### Results for crystals of space group P3m1 that contain sulfur: band gaps

The table lists the band gaps of 6 crystals of space group P3m1 that contain sulfur, calculated with optB88-vdW in VASP. The crystal structures had been relaxed beforehand with PBE. Only the mean atomic mass comes from the formula. It is not an outcome of the calculations.

\begin{tabular}{lrr}
\hline
crystal & band gap (eV) & mean atomic mass (u) \\
\hline
Be2CdHgS4 & 1.113 & 57 \\
MgZnSeS & 1.567 & 50 \\
ZnHgS2 & 0.000 & 83 \\
ZnHgSeS & 0.000 & 94 \\
Zn5CdSe3S3 & 1.029 & 64 \\
ZnCdSeS & 0.577 & 72 \\
\hline
\end{tabular}

The mean band gap is 0.371 eV for the 3 crystals that contain mercury and 1.058 eV for the others. A larger band gap is, for the most part, accompanied by a lower mean atomic mass.